Listed here are 10 crystals that contain silicon, each with its mean nearest-neighbour distance, formation energy and density of states near the Fermi level as calculated in GPAW at the PBEsol level.

| crystal | structure | mean nearest-neighbour distance (Å) | formation energy (eV/atom) | DOS within 0.2 eV of the Fermi level (states/eV per atom) |
|---|---|---|---|---|
| Mo3Si4Ge2 | Fmm2 | 2.596 | -0.46 | 0.1 |
| Zn3SiS | P3m1 | 2.317 | -0.07 | 0.2 |
| Si5GeC2 | Cm | 1.907 | 0.44 | 0.3 |
| Pd3Pt3Si2 | Pmmm | 2.698 | -0.44 | 0.3 |
| SiTeH2 | P4/mmm | 1.943 | 0.22 | 0.3 |
| MgSiAsP | R3m | 2.350 | -0.11 | 0.4 |
| V2Si3Ge | Amm2 | 2.562 | -0.42 | 0.4 |
| Ti2VSiC4 | P3m1 | 1.939 | -0.02 | 0.5 |
| NiPd2PtSi2 | P-4m2 | 2.408 | -0.58 | 0.5 |
| ZrNbNi2Si4 | Pmmm | 2.583 | -0.32 | 0.9 |

Pd3Pt3Si2 shows the largest mean nearest-neighbour distance in this set, 2.698 Å, and Si5GeC2 the smallest, 1.907 Å. On the whole, the formation energy runs against the mean nearest-neighbour distance: where the mean nearest-neighbour distance is larger, the formation energy tends to be lower. The tendency does not hold for Pd3Pt3Si2 and NiPd2PtSi2. Although the mean nearest-neighbour distance of Pd3Pt3Si2 is larger (2.698 Å against 2.408 Å), its formation energy is higher than that of NiPd2PtSi2 (-0.44 eV/atom against -0.58 eV/atom).